**Exercise: comparing Poisson's ratio and mean nearest-neighbour distance across crystals of four elements**

Here we look at 12 crystals of four elements. Their Poisson's ratio and mean nearest-neighbour distance were calculated with PBEsol, using VASP 6.6.1, and are collected in the table.

```
crystal,structure,Poisson's ratio,mean nearest-neighbour distance (Å)
RbK3Na4Te4,P-43m,0.3528,3.35
MgPbTeSe,R3m,0.2840,2.91
ZnIrRuSn,P4mm,0.3197,2.66
ZrTiCo2Sb2,P-4m2,0.2711,2.56
Cd2SiGeAs4,I-4,0.2940,2.44
Y3BiSe2O4,Amm2,0.3254,2.42
Ga2BSbAs2,I-4m2,0.2643,2.35
LaAlInN3,P3m1,0.3788,2.27
Ba2AlSbO6,Fm-3m,0.2371,2.14
AlGa3P3N,R3m,0.2678,2.13
KLaC2O6,Cm,0.2721,1.54
Mg2CdC3N6,C2/m,0.3738,1.49
```

The mean nearest-neighbour distance ranges from 1.49 Å for Mg2CdC3N6 up to 3.35 Å for RbK3Na4Te4. Comparing the Poisson's ratio and the mean nearest-neighbour distance column, we find no clear trend between them. Compare LaAlInN3 with Mg2CdC3N6. Their Poisson's ratios are almost equal, 0.3788 and 0.3738, while their mean nearest-neighbour distances differ clearly: 2.27 Å against 1.49 Å.